# Maximum zone-centre phonon frequency without LO shift, minimum optical phonon frequency and volume per atom for crystals that contain zinc

Here is what I got for 12 crystals that contain zinc. The table lists their maximum zone-centre phonon frequency without LO shift, minimum optical phonon frequency and volume per atom, all calculated with rigid-ion Morse in LAMMPS 22 Jul 2025.

\begin{tabular}{lrrrr}
\hline
crystal & structure & max. phonon at Γ, no LO shift (cm⁻¹) & min. optical phonon at Γ (cm⁻¹) & volume per atom (Å³) \\
\hline
CaZn5O6 & R3 & 706.87 & 108.86 & 12.41 \\
ZnO & P4\_2/mmc & 793.10 & 103.42 & 11.61 \\
MgZn3O4 & Pmm2 & 635.01 & 97.31 & 11.77 \\
Ca2ZnO3 & P-3m1 & 634.48 & 80.19 & 12.05 \\
ZnO & R3m & 665.20 & 62.78 & 11.64 \\
MgZnSn4O10 & Amm2 & 833.76 & 60.49 & 12.93 \\
CaZn3O4 & P3m1 & 698.95 & 41.12 & 13.18 \\
CaZn3O4 & R3m & 707.15 & 27.56 & 13.16 \\
Ca2ZnO3 & P-6m2 & 696.74 & -88.54 & 15.19 \\
Ca3ZnO4 & P-6m2 & 677.80 & -101.74 & 15.58 \\
CaZr2ZnO6 & P4/mmm & 925.98 & -120.11 & 14.03 \\
Ca3ZnO4 & Pmm2 & 606.42 & -177.95 & 15.40 \\
\hline
\end{tabular}

As a rough trend, the entries with a larger volume per atom have a lower minimum optical phonon frequency. It doesn't hold for every pair. For CaZn5O6 I get a volume per atom of 12.41 Å³ and a minimum optical phonon frequency of 108.86 cm⁻¹, for ZnO (R3m) a volume per atom of 11.64 Å³ and a minimum optical phonon frequency of 62.78 cm⁻¹, so CaZn5O6 has the larger volume per atom but its minimum optical phonon frequency is higher.

The 8 crystals that contain calcium have a mean volume per atom of 13.88 Å³, the others one of 11.99 Å³. Ca3ZnO4 (P-6m2) has the largest volume per atom in the table at 15.58 Å³, and ZnO (P4_2/mmc) has the smallest volume per atom at 11.61 Å³. A negative frequency in this table stands for an imaginary one. Where I see one, I read it as a sign that the structure is not stable as it is.